# Results for crystals that contain lead: degree of spin polarisation near the Fermi level, net spin moment per atom and density of states near the Fermi level

The table below lists the degree of spin polarisation near the Fermi level, net spin moment per atom and density of states near the Fermi level of 10 crystals that contain lead, calculated with PBEsol in Quantum ESPRESSO 7.5. The column for mean atomic mass came from the formula alone, not from the calculations.

| crystal | structure | mean atomic mass (u) | degree of spin polarisation (%) | net moment per atom (μB) | DOS within 0.2 eV of the Fermi level (states/eV per atom) |
|---|---|---|---|---|---|
| SrRu2PbO6 | Imm2 | 59 | 16.8 | 0.313 | 0.560 |
| VPb3 | Pm-3n | 168 | 26.9 | 0.821 | 0.823 |
| MnNiRhPb | F-43m | 106 | 31.0 | 1.067 | 0.772 |
| Fe3RuPb4 | R3 | 137 | 34.1 | 0.914 | 0.611 |
| CoPb2N2 | I4/mmm | 100 | 41.7 | 0.450 | 0.719 |
| VPbH8 | Amm2 | 27 | 54.1 | 0.274 | 0.316 |
| MnPb | CsCl type | 131 | 67.0 | 1.912 | 1.182 |
| ZnCoPb2O4 | P4/mmm | 75 | 70.3 | 0.250 | 0.496 |
| Sr2RuPbO6 | P4/mmm | 58 | 73.9 | 0.245 | 0.302 |
| SrZrVPbO6 | F-43m | 53 | 89.4 | 0.100 | 0.327 |

On the whole, the net spin moment per atom tended to be larger where the density of states near the Fermi level was higher. VPb3 and MnNiRhPb went against the tendency. The density of states near the Fermi level was higher for VPb3 (0.823 states/eV per atom) than for MnNiRhPb (0.772 states/eV per atom), while the net spin moment per atom of VPb3 (0.821 μB) was smaller than that of MnNiRhPb (1.067 μB). Of the crystals in the table, MnPb had the largest net spin moment per atom (1.912 μB) and SrZrVPbO6 the smallest net spin moment per atom (0.100 μB). Taking only the 4 crystals that contain oxygen gave a mean net spin moment per atom of 0.227 μB. The other crystals averaged 0.906 μB.